# Gap between filled and empty levels, maximum shift of a host atom, defect formation energy and outward shift of the neighbours across point defects in crystals that contain phosphorus, as calculated

Using PBE as implemented in VASP, we computed the gap between filled and empty levels, maximum shift of a host atom, defect formation energy and outward shift of the neighbours of 7 point defects in crystals that contain phosphorus, and the table shows them side by side.

| crystal | crystal structure | defect | gap between filled and empty levels (eV) | max. shift of a host atom (Å) | defect formation energy (eV) | mean outward shift of neighbours (Å) |
|---|---|---|---|---|---|---|
| GaIn4AsP4 | R3m | As-on-P antisite (site 3 of 4), cell of 30 atoms | 0.027 | 0.071 | −0.1 | 0.07 |
| TaNbP4 | Cm | Nb-on-Ta antisite, cell of 36 atoms | 0.000 | 0.004 | −0.1 | 0.00 |
| Ga6AsP5 | Pmm2 | As-on-P antisite (site 3 of 3), cell of 24 atoms | 1.245 | 0.071 | 0.2 | 0.06 |
| GaP | wurtzite | P-on-Ga antisite, −1.5% biaxial strain in the (0001) plane, cell of 36 atoms | 0.234 | 0.177 | 1.8 | 0.04 |
| Al8As5P3 | Cm | As-on-Al antisite (site 1 of 8), cell of 32 atoms | 0.070 | 0.173 | 2.3 | 0.14 |
| AlGaIn2P4 | R3m | P-on-Ga antisite, cell of 32 atoms | 0.000 | 0.167 | 2.3 | −0.02 |
| Ga6SbAs2P3 | P3m1 | Ga vacancy (next to 1 As and 3 P), cell of 35 atoms | 0.000 | 0.346 | 3.2 | −0.14 |

A larger gap between filled and empty levels generally goes with a larger outward shift of the neighbours here, although individual crystals may not follow it. One pair that goes against it is the As-on-P antisite in Ga6AsP5 and the As-on-Al antisite in Al8As5P3. Although the As-on-P antisite in Ga6AsP5 has the larger gap between filled and empty levels, 1.245 eV compared with 0.070 eV, its outward shift of the neighbours of 0.06 Å is smaller than the 0.14 Å of the As-on-Al antisite in Al8As5P3. Each defect is neutral, and any atom added or removed is taken from or given to the pure element.